**Calculated maximum gap near the Fermi level and substitution energy for point defects in crystals that contain selenium**

Calculated maximum gap near the Fermi level and substitution energy of 13 point defects in crystals that contain selenium (rVV10, VASP 6.6.1).

```
crystal     crystal structure                      defect  max. gap near the Fermi level (eV)  substitution energy (eV)
W2TeSe3                  Imm2  Ta-doped, cell of 24 atoms                               0.755                     -0.91
W4Te3Se5                   Pm  Ta-doped, cell of 24 atoms                               0.728                     -0.78
Ge3SnSe3S                  Pm  Br-doped, cell of 32 atoms                               0.771                     -0.02
WMoSe3S                Pmn2_1   V-doped, cell of 24 atoms                               0.588                      0.04
SbAsSe3                  Pnma  Sn-doped, cell of 40 atoms                               0.211                      0.06
WMo3Te4Se4               P3m1  Sb-doped, cell of 36 atoms                               0.340                      0.99
Bi4Se3S3                   Pm  Si-doped, cell of 40 atoms                               0.953                      1.02
WMo3Te6Se2               Imm2  As-doped, cell of 24 atoms                               0.419                      1.14
Mo2Te3Se                 P3m1  Bi-doped, cell of 36 atoms                               0.271                      1.26
GeSnSe2                Pmn2_1  As-doped, cell of 32 atoms                               0.517                      1.26
W2SeS3                   P3m1   P-doped, cell of 24 atoms                               0.720                      1.65
Ge2SeS                 Pmn2_1   N-doped, cell of 32 atoms                               0.958                      2.28
Zr2Hf3SeS9                 Cm  As-doped, cell of 30 atoms                               0.317                      2.71
```

The maximum gap near the Fermi level does not follow the substitution energy in any clear way here. At 2.71 eV, the substitution energy of As-doped Zr2Hf3SeS9 is the highest substitution energy in the table. At -0.91 eV, that of Ta-doped W2TeSe3 is the lowest substitution energy. Defect energies are for neutral defects, with atoms exchanged with the pure elements.